Results for films with (010) faces: density of states near the Fermi level and work function

For 17 films with (010) faces, the density of states near the Fermi level and work function given here were obtained from calculations with LDA, performed in GPAW 26.7.0. The atomic positions and cell shapes were taken from earlier relaxations carried out with PBEsol.

| crystal | crystal structure | film | DOS within 0.2 eV of the Fermi level (states/eV per atom) | work function (eV) |
|---|---|---|---|---|
| Nb2WMo(010) | Cmmm | 9.1 Å | 0.923 | 4.80 |
| ZrTiSi2(010) | Pmn2_1 | 6.7 Å | 0.561 | 2.97 |
| WMo(010) | Cmme | 8.9 Å | 0.821 | 4.98 |
| Ti5Al12Co5Pt8(010) | – | 10 Å, Pt at the surface | 0.744 | 4.89 |
| TiMo(010) | Cmmm | 11.6 Å | 1.173 | 4.84 |
| HfTa3(010) | Cmmm | 11.8 Å | 1.459 | 4.53 |
| TiTaAl4(010) | Amm2 | 7.8 Å | 0.516 | 4.50 |
| PdPtSiGe(010) | P2_1/m | 5.4 Å | 0.468 | 4.97 |
| Co4SiGe(010) | P2_1/m | 7.4 Å | 1.175 | 4.92 |
| InAg2Sn(010) | – | 10 Å, In at the surface | 0.392 | 4.45 |
| TiSi(010) | – | 8 Å, Ti at the surface | 0.868 | 3.83 |
| Pt3TeSe4S(010) | Cm | 5.7 Å | 0.450 | 5.61 |
| TiWO4(010) | Cmmm | 13.7 Å | 0.624 | 5.15 |
| NiAs2(010) | Pnnm | 11.5 Å | 0.484 | 5.08 |
| PdPtGe2(010) | Pmn2_1 | 11.4 Å | 0.324 | 4.90 |
| CuAuSb(010) | Pmm2 | 10.5 Å | 0.339 | 4.76 |
| Nb2AsP(010) | Imm2 | 6.8 Å | 0.644 | 4.85 |

Among the crystals in the table, HfTa3(010) has the highest density of states near the Fermi level, at 1.459 states/eV per atom, and PdPtGe2(010) has the lowest density of states near the Fermi level, at 0.324 states/eV per atom. No evident connection between the work function and the density of states near the Fermi level can be discerned in these data.

Among the crystals in the table, 3 contain molybdenum. Their mean density of states near the Fermi level is 0.972 states/eV per atom, compared with 0.646 states/eV per atom for the remainder. For Nb2WMo(010) the work function is 4.80 eV and for CuAuSb(010) it is 4.76 eV, almost the same value, while the density of states near the Fermi level amounts to 0.923 states/eV per atom for the former and 0.339 states/eV per atom for the latter.